This table gives 11 crystals of space group Im-3 and their lattice parameter a and net spin moment per atom. All values come from PBE+U calculations run in VASP.

| crystal | a (Å) | net moment per atom (μB) |
|---|---|---|
| YFe4Co3O12 | 7.455 | 0.200 |
| NaTi4Ni3O12 | 7.457 | 0.250 |
| CaMn3Sn4O12 | 7.912 | 0.250 |
| CaMn3Ge4O12 | 7.455 | 0.250 |
| Ti4Ni3PbO12 | 7.537 | 0.300 |
| NaMn3Ru4O12 | 7.558 | 0.300 |
| CaCo3Pt4O12 | 7.625 | 0.450 |
| SrTi4Fe3O12 | 7.580 | 0.600 |
| BaMn3Co4O12 | 7.446 | 0.950 |
| CaMn3Co4O12 | 7.335 | 0.950 |
| Eu12Co6Sn | 10.461 | 4.318 |

Among these crystals, the net spin moment per atom is largest for Eu12Co6Sn and smallest for YFe4Co3O12. The values are 4.318 μB and 0.200 μB. Knowing the net spin moment per atom of a crystal in this table says little about its lattice parameter a. The 5 crystals that contain cobalt have a mean net spin moment per atom of 1.374 μB. The others have a mean of 0.325 μB.